The band gaps in this table belong to 8 crystals that contain sulfur and result from calculations with LDA in GPAW 26.7.0 with local orbitals. A separate PBEsol relaxation fixed the crystal structures before this step. The mean atomic mass is not a result of the calculations. It follows directly from the formula.

```
crystal    structure  band gap (eV)  mean atomic mass (u)
CoBiS3          P4mm           0.00                    73
ZnCdSeS          R3m           0.97                    72
MgZnS2          P3m1           2.26                    38
SrS        rock salt           2.24                    60
ZnCd2S3         P3m1           1.03                    64
BeSnS2          P3m1           0.58                    48
ZnBeS2          P3m1           3.04                    35
Li5PS4Cl2       Amm2           2.65                    22
```

Sort the table by mean atomic mass, and the band gap mostly decreases along it. The tendency breaks for ZnCd2S3 and BeSnS2. With 64 u against 48 u, the mean atomic mass of ZnCd2S3 is higher, yet its band gap (1.03 eV) is larger than that of BeSnS2 (0.58 eV).